**Crystals that contain sulfur and their calculated band gaps**

The table lists the band gaps of 11 crystals that contain sulfur, as calculated with LDA in SIESTA. The crystal structures were relaxed beforehand with HSE06. The mean atomic mass given in the table is derived from the formula, not from the calculations.

| crystal | band gap (eV) | mean atomic mass (u) |
|---|---|---|
| ZnGa2CdCu2S6 (P1) | 0.511 | 53.06 |
| AgGaS2 (P3m1) | 0.745 | 60.43 |
| AlGa2Ag3S6 (P31m) | 0.954 | 56.87 |
| Zn6Te5S (P31m) | 1.004 | 88.53 |
| CdS (P3m1) | 1.021 | 72.23 |
| Ba2SO (Pmma) | 1.141 | 80.68 |
| ScCuS2 (I-42d) | 1.163 | 43.16 |
| SrCu2SiS4 (I-42m) | 1.527 | 46.38 |
| Mg2AlAgS4 (I-42m) | 2.335 | 38.96 |
| Ca2Mg4Se3S3 (P2/c) | 2.364 | 42.54 |
| MgS (P3m1) | 3.307 | 28.18 |

Among the crystals listed, MgS has the largest band gap, at 3.307 eV, and ZnGa2CdCu2S6 the smallest, at 0.511 eV. Crystals with a larger band gap tend to have a lower mean atomic mass. This tendency is not followed by Ba2SO and ZnGa2CdCu2S6. Although Ba2SO has the larger band gap (1.141 eV against 0.511 eV), its mean atomic mass is higher (80.68 u against 53.06 u). Zn6Te5S and AgGaS2 also depart from the tendency. Although a larger band gap is found for Zn6Te5S (1.004 eV against 0.745 eV), its mean atomic mass is higher, with 88.53 u against 60.43 u for AgGaS2. The 3 crystals that contain magnesium have a mean band gap of 2.669 eV, the others one of 1.008 eV. Although Ba2SO and ScCuS2 have almost equal band gaps, 1.141 eV and 1.163 eV, their mean atomic masses are clearly different, at 80.68 u and 43.16 u.

With LDA, band gaps are usually obtained smaller than those measured. Calculations of this kind do not show whether all of these crystals can be made. Some of them exist only on paper.